## Computed values of maximum shift of a host atom and maximum gap near the Fermi level for oxygen interstitials

The table below lists the maximum shift of a host atom and maximum gap near the Fermi level of 15 oxygen interstitials, as calculated with r2SCAN in VASP.

| crystal | crystal structure | defect | max. shift of a host atom (Å) | max. gap near the Fermi level (eV) |
|---|---|---|---|---|
| Mg6SbAs3 | Cm | O interstitial, cell of 31 atoms | 1.9 | 1.00 |
| MgTe | NiAs type | O interstitial, cell of 49 atoms | 0.9 | 1.54 |
| MgZn2O3 | Cm | O interstitial, cell of 37 atoms | 0.8 | 2.19 |
| LaAlO3 | I4/mcm | O interstitial, cell of 41 atoms | 0.7 | 4.36 |
| ZnAl2S4 | spinel | O interstitial, cell of 29 atoms | 0.7 | 2.30 |
| Si3SnO8 | Cmmm | O interstitial, cell of 25 atoms | 0.7 | 4.43 |
| SrMoO4 | I4_1/a | O interstitial, cell of 25 atoms | 0.6 | 3.49 |
| ZnCdTe2 | P-4m2 | O interstitial, cell of 33 atoms | 0.6 | 1.43 |
| SiO2 | P4_2/mnm | O interstitial, cell of 25 atoms | 0.6 | 6.26 |
| SiC | P3m1 | O interstitial, cell of 41 atoms | 0.5 | 1.75 |
| Mg2As2O7 | C2/m | O interstitial, cell of 34 atoms | 0.5 | 1.95 |
| Al3In2Sb3P2 | R3m | O interstitial, cell of 31 atoms | 0.4 | 0.22 |
| Ca6PtO8 | Fm-3m | O interstitial, cell of 31 atoms | 0.4 | 1.99 |
| Mg2Zr3O8 | P6_3mc | O interstitial, cell of 27 atoms | 0.4 | 4.08 |
| Al2O3 | C2/m | O interstitial, cell of 31 atoms | 0.3 | 4.45 |

The maximum gap near the Fermi level and the maximum shift of a host atom show no evident connection across these crystals. The maximum gap near the Fermi level ranges from 0.22 eV for the O interstitial in Al3In2Sb3P2 to 6.26 eV for the O interstitial in SiO2. Splitting the table into the 9 crystals that contain oxygen and the remainder gives mean maximum gaps near the Fermi level of 3.69 eV and 1.37 eV, respectively.